**Table of Fermi velocity, density of states near the Fermi level and lattice parameter a for crystals with the rock-salt structure that contain carbon**

For 13 crystals with the rock-salt structure that contain carbon, the Fermi velocity, density of states near the Fermi level and lattice parameter a were calculated with PBEsol using VASP 6.6.1. The results are collected in the following table.

```
crystal  mean Fermi velocity (×10⁵ m/s)  DOS within 0.2 eV of the Fermi level (states/eV per atom)  a (Å)
GdC                               4.123                                                       1.08   5.08
CeC                               3.025                                                       0.89   5.12
PaC                               4.901                                                       0.81   5.03
MoC                               6.029                                                       0.62   4.33
LiC                               5.564                                                       0.56   4.20
VC                                4.753                                                       0.55   4.12
WC                                7.363                                                       0.54   4.35
ThC                               4.368                                                       0.53   5.30
InC                               7.918                                                       0.51   4.77
SnC                               6.662                                                       0.42   4.74
GeC                               6.969                                                       0.41   4.34
TaC                               9.614                                                       0.31   4.44
TiC                               5.609                                                       0.15   4.29
```

In general, the density of states near the Fermi level is lower where the Fermi velocity is higher. A counterexample is provided by MoC and ThC. The former has the higher Fermi velocity, 6.029 ×10⁵ m/s as opposed to 4.368 ×10⁵ m/s, but the higher density of states near the Fermi level, 0.62 states/eV per atom as opposed to 0.53 states/eV per atom. The comparison between WC and TiC yields an additional exception, since WC combines the higher Fermi velocity (7.363 ×10⁵ m/s versus 5.609 ×10⁵ m/s) with a density of states near the Fermi level that is higher than that of TiC (0.54 states/eV per atom versus 0.15 states/eV per atom). Although the Fermi velocity of LiC (5.564 ×10⁵ m/s) is close to that of TiC (5.609 ×10⁵ m/s), the two differ clearly in density of states near the Fermi level, with 0.56 states/eV per atom against 0.15 states/eV per atom.